# Crystals that contain iron: volume per atom and maximum atomic spin moment

The table lists the volume per atom and maximum atomic spin moment of 16 crystals that contain iron. All values were calculated with PBE+U in VASP.

| crystal | structure | volume per atom (Å³) | max. spin moment of an atom (μB) |
|---|---|---|---|
| Li8FeO5F | P6_3 | 9.8 | 4.17 |
| V3Fe4AgO12 | C2/m | 10.7 | 4.25 |
| Mn2FeWO6 | R3 | 11.8 | 4.59 |
| MgFeF4 | Cmmm | 12.0 | 3.81 |
| Na3Li2FeO4 | Pmn2_1 | 12.2 | 4.14 |
| Na2AlFeF7 | Imma | 12.8 | 3.78 |
| Na4GaFeO5 | Cmcm | 13.2 | 4.21 |
| Eu3Fe2Rh6B6 | Fmmm | 13.4 | 6.70 |
| Ba4Fe8CoO17 | C2 | 13.8 | 4.28 |
| Fe2Ge4Pb3O14 | P321 | 13.9 | 4.18 |
| FeCu5F8 | R-3m | 14.1 | 4.35 |
| SrMgFeF6 | P-31c | 14.7 | 3.78 |
| FeSi2Pb2O7 | P-42_1m | 15.2 | 3.73 |
| Rb3MgFe2F9 | P6_3/mmc | 15.3 | 3.78 |
| Cs2RbFeF6 | Fm-3m | 20.7 | 4.42 |
| Cs3K3FeO4 | P6_3mc | 29.3 | 4.14 |

No clear trend links the volume per atom to the maximum atomic spin moment here. Compare Na4GaFeO5 and Eu3Fe2Rh6B6. Their volumes per atom are 13.2 Å³ and 13.4 Å³, nearly equal. Their maximum atomic spin moments are 4.21 μB and 6.70 μB, clearly different. Of all crystals listed, Cs3K3FeO4 has the largest volume per atom (29.3 Å³). Li8FeO5F has the smallest volume per atom (9.8 Å³).